**Point defects in crystals that contain sulfur and their calculated change in volume per atom, substitution energy and distance to the site's neighbours**

The table below lists the change in volume per atom, substitution energy and distance to the site's neighbours of 8 point defects in crystals that contain sulfur, all of which were calculated with PBE+D3(BJ) in the unnamed plane-wave code.

```
crystal   crystal structure                                                                 defect  change in volume (%)  substitution energy (eV)  mean distance to neighbours (Å)
WSeS                  P-6m2                                             Bi-doped, cell of 24 atoms                  2.39                      2.43                             2.87
SiS2                   Ibam                                             In-doped, cell of 48 atoms                  0.91                      2.17                             2.46
TiSnSeS3               P3m1   Sb-doped, +1.6% biaxial strain in the (0001) plane, cell of 24 atoms                  1.43                      1.96                             2.94
GaS                    R-3m   As-doped, +2.4% biaxial strain in the (0001) plane, cell of 64 atoms                 -0.69                      1.69                             2.43
WS2                P6_3/mmc   Cl-doped, +2.4% biaxial strain in the (0001) plane, cell of 24 atoms                  0.06                      1.64                             2.54
MoS2               P6_3/mmc  Sc-doped, +0.75% biaxial strain in the (0001) plane, cell of 24 atoms                 -0.67                      0.67                             2.47
SnSeS                  P3m1                                             Br-doped, cell of 27 atoms                  2.21                     -0.16                             2.90
MoSeS                 P-6m2                                             Nb-doped, cell of 24 atoms                  0.44                     -0.79                             2.45
```

At the upper end of the change in volume per atom values stands Bi-doped WSeS with 2.39 %, and at the lower end stands As-doped GaS with -0.69 %. Crystals with a larger change in volume per atom tend to have a larger distance to the site's neighbours as well, although the trend is not strict.

Not all crystals follow the trend, as Bi-doped WSeS and Sb-doped TiSnSeS3 show. The change in volume per atom is larger for Bi-doped WSeS (2.39 % versus 1.43 %), but the distance to the site's neighbours of Bi-doped WSeS, 2.87 Å, is smaller than that of Sb-doped TiSnSeS3, 2.94 Å. Averaged over the 4 crystals that contain selenium, the change in volume per atom comes to 1.62 %, compared with -0.10 % for the others.

The defects carry no charge, and their energies assume that atoms are exchanged with the pure elements.